## Computed band gaps for a set of crystals that contain aluminium

Calculations with r2SCAN in GPAW give the band gaps of the 6 crystals that contain aluminium listed below. All calculations start from structures that had been relaxed with PBE. The mean atomic mass in the table follows from the formula alone and needs no calculation.

| crystal | structure | band gap (eV) | mean atomic mass (u) |
|---|---|---|---|
| AlGaFe2F10 | C2/m | 1.5 | 28.46 |
| AlFe3C | Pm-3m | 0.0 | 41.31 |
| Al12W | Im-3 | 0.0 | 39.05 |
| YScAl2O6 | P-3m1 | 4.5 | 28.38 |
| AlGa5In2N8 | P3m1 | 0.9 | 44.83 |
| Al3In | Cu3Au type | 0.0 | 48.94 |

In general, the mean atomic mass is lower where the band gap is larger, though not in every case. AlGa5In2N8 and Al12W go against the tendency. With 0.9 eV against 0.0 eV, the band gap of AlGa5In2N8 is larger, while its mean atomic mass, 44.83 u, is higher than that of Al12W, 39.05 u.